Below are effective electron mass and effective hole mass of 9 crystals of two elements. None of the values is measured. They were computed in PySCF with PBEsol+D3. The geometries are PBEsol-relaxed. Unlike the other columns, the mean atomic mass is taken from the formula.

```
crystal,electron mass (mₑ),mean atomic mass (u),hole mass (mₑ)
B6Sb (R-3m),0.22,27,0.5
AlAs (zinc blende),0.30,51,0.2
MgO (rock salt),0.33,20,0.8
GaN (wurtzite),0.16,42,0.4
BaCl2 (fluorite),0.38,69,1.1
CaS (rock salt),0.38,36,0.5
CdTe (zinc blende),0.05,120,0.1
B6P (R-3m),0.37,14,0.7
CsAu (CsCl type),0.21,165,0.1
```

The trend is positive. A larger effective electron mass usually comes with a larger effective hole mass. Not every pair fits. For CaS, the effective electron mass is 0.38 mₑ, larger than the 0.33 mₑ of MgO. Its effective hole mass of 0.5 mₑ is smaller than the 0.8 mₑ of MgO.